Computed values for crystals that contain gallium: density and volume per atom

The following data cover 15 crystals that contain gallium. Their density and volume per atom were calculated with MACE-MPA-0, using MACE 0.3.16. Unlike the other values, the mean atomic mass is fixed by the formula and was not calculated.

```
crystal             density (g/cm³)  mean atomic mass (u)  volume per atom (Å³)
LaGa6 (Pm-3m)                   4.5                  79.6                 29.54
Ga4Sb3As (Cm)                   5.3                  89.9                 28.27
AgGaS2 (I-42d)                  4.5                  60.4                 22.22
Al3Ga5As4P4 (R3m)               4.0                  53.3                 22.15
GaCuSe2 (I4_1/amd)              6.4                  72.8                 18.87
GaB2As3 (Cmc2_1)                5.3                  52.7                 16.57
Nb2GaRh (Pmmm)                  9.2                  89.6                 16.18
GaRu3 (P6_3/mmc)               11.0                  93.2                 14.10
V6GaSi (Pm-3)                   6.4                  50.4                 13.11
AlGaIn2O4 (P-31m)               6.3                  48.8                 12.93
Ga3InN4 (Amm2)                  6.2                  47.5                 12.67
ScAlGa3InN6 (Cm)                5.2                  40.0                 12.66
Ga3ClO4 (P4/mmm)                5.3                  38.6                 12.19
Al5Ga5C6N2 (P3m1)               4.5                  32.4                 11.95
Al2GaN3 (Pmmn)                  5.2                  27.6                  8.79
```

The values of volume per atom span the interval between Al2GaN3, with 8.79 Å³, and LaGa6, with 29.54 Å³. Where the mean atomic mass is higher, the volume per atom is generally larger too. The tendency does not hold for GaRu3 and AgGaS2. Here the crystal with the higher mean atomic mass, GaRu3 (93.2 u against 60.4 u), has the smaller volume per atom (14.10 Å³ against 22.22 Å³).